**Results for crystals of four elements: band gaps**

The following table holds results for 12 crystals of four elements, namely their band gaps. These were computed with WC in ABINIT. Before these calculations, the structures had been relaxed with a different method, r2SCAN. No calculation is involved in the mean atomic mass, which is obtained from the formula.

```
crystal,mean atomic mass (u),band gap (eV)
MgHgTeSe (Pmm2),107.9,0.4
ScAu2BiO4 (P-3m1),89.0,1.1
Hf3Nb2MoN6 (P-3m1),75.1,0.0
MgMnTeSe (Pmm2),71.5,1.5
Hf3TiNb2N6 (P-3m1),71.1,0.0
Ti3Al2W3C4 (P3m1),66.4,0.0
Sr2HfSnO6 (Fm-3m),56.8,4.0
Sr2HfTiO6 (I4/m),49.8,2.7
Sr2ZrSnO6 (Fm-3m),48.1,4.1
Sr2ZrRuO6 (I4/m),46.4,0.0
TiNbAlC (P-3m1),44.9,0.0
Y3Sc2AlN6 (P2/m),39.0,0.2
```

In this table, the mean atomic mass and the band gap show no clear relation to each other. If only the 4 crystals that contain strontium are considered, the mean band gap is 2.7 eV. The remaining crystals give a mean of 0.4 eV.

As is usual for WC, the calculated band gaps are expected to be smaller than measured ones.